## Table of elastic constant C33, elastic constant C12 and band gap for crystals that contain lead

This entry holds the elastic constant C33, elastic constant C12 and band gap of 10 crystals that contain lead, as calculated with PBE in CP2K.

\begin{tabular}{lrrrr}
\hline
crystal & structure & C33 (GPa) & C12 (GPa) & band gap (eV) \\
\hline
SnPb3 & R3m & 49 & 21 & 0.00 \\
SnPb6Se7 & R-3 & 72 & 23 & 0.29 \\
Ge3Pb & P-6m2 & 92 & 32 & 0.00 \\
CdPbTeS & R3m & 46 & 37 & 0.27 \\
GePb2C & P3m1 & 90 & 37 & 0.00 \\
LaSnPb2 & P4/mmm & 63 & 41 & 0.00 \\
SrPbF4 & R-3m & 99 & 46 & 4.56 \\
Pb2SeS & P3m1 & 50 & 50 & 1.21 \\
Sn2PbC3 & P3m1 & 239 & 52 & 0.38 \\
SiPbC2 & I-42d & 239 & 81 & 1.43 \\
\hline
\end{tabular}

On the whole, the elastic constant C12 rises with the band gap: where the band gap is larger, the elastic constant C12 is mostly higher too. SnPb6Se7 and LaSnPb2 go against this tendency. SnPb6Se7 has the larger band gap (0.29 eV against 0.00 eV), yet its elastic constant C12 is lower (23 GPa against 41 GPa).